### Calculated values of distance to the site's neighbours, density of states near the Fermi level and change in volume per atom for point defects in crystals that contain indium

For 9 point defects in crystals that contain indium I calculated the distance to the site's neighbours, density of states near the Fermi level and change in volume per atom with PBE, running the calculations in VASP. The results are in the table that follows.

| crystal | crystal structure | defect | mean distance to neighbours (Å) | DOS within 0.4 eV of the Fermi level (states/eV per atom) | change in volume (%) |
|---|---|---|---|---|---|
| InTl | R-3m | 25% Cd | 3.43 | 0.5 | -3.144 |
| In | P6_3/mmc | 2.78% Sn | 3.39 | 0.5 | 0.035 |
| In3Au4Sn | Pmm2 | 25% Ag | 2.98 | 0.3 | 0.043 |
| Hf4AlInC2 | P-6m2 | Cd-doped, cell of 32 atoms | 3.23 | 0.3 | 0.068 |
| GaInAsN | P3m1 | 25% S | 2.54 | 0.3 | -0.024 |
| Na3InO2 | Pmmm | Cd-doped, cell of 24 atoms | 2.02 | 0.2 | 0.271 |
| GaInBiAs | Pmm2 | 12.5% Sn | 2.83 | 0.2 | 0.722 |
| In4SbP2N | Pmm2 | 25% Sn | 2.31 | 0.1 | 1.125 |
| Na5In3O4 | Pmm2 | 16.7% Pb | 2.46 | 0.1 | 2.919 |

- A higher density of states near the Fermi level usually goes with a smaller change in volume per atom here.
- Compare In with 2.78% Sn with GaInAsN with 25% S. Although In with 2.78% Sn has the higher density of states near the Fermi level, 0.5 states/eV per atom against 0.3 states/eV per atom, its change in volume per atom of 0.035 % is larger than that of GaInAsN with 25% S, -0.024 %.
- I find the largest change in volume per atom for Na5In3O4 with 16.7% Pb, 2.919 %, and the smallest for InTl with 25% Cd, -3.144 %.